**Calculated values of density and volume per atom for crystals of three elements**

This table collects calculated values of density and volume per atom for 6 crystals of three elements. The calculations used PBEsol as implemented in the unnamed plane-wave code. The column of mean atomic masses is taken from the formulas rather than computed.

\begin{tabular}{lrrrr}
\hline
crystal & structure & density (g/cm³) & mean atomic mass (u) & volume per atom (Å³) \\
\hline
VGeS4 & I4\_1md & 3.8 & 42 & 18.54 \\
LiInO2 & R-3m & 5.9 & 38 & 10.87 \\
HfNb3O8 & Cmmm & 6.8 & 49 & 11.92 \\
BaFeO3 & cubic perovskite & 6.8 & 48 & 11.74 \\
LaGaNi4 & P-6m2 & 8.5 & 74 & 14.43 \\
Ta2WGe3 & Cmcm & 12.5 & 127 & 16.96 \\
\hline
\end{tabular}

The density and the mean atomic mass mostly rise together in this table. Compare LiInO2 with VGeS4. The density is 5.9 g/cm³ for LiInO2 and 3.8 g/cm³ for VGeS4. The mean atomic mass, however, is 38 u for LiInO2 and 42 u for VGeS4, so it is lower for LiInO2. Of the two crystals, VGeS4 has the heavier atoms. It is nonetheless the less dense one. The reason is the volume per atom, which is 18.54 Å³ for VGeS4 and 10.87 Å³ for LiInO2. The extra room more than offsets the extra mass.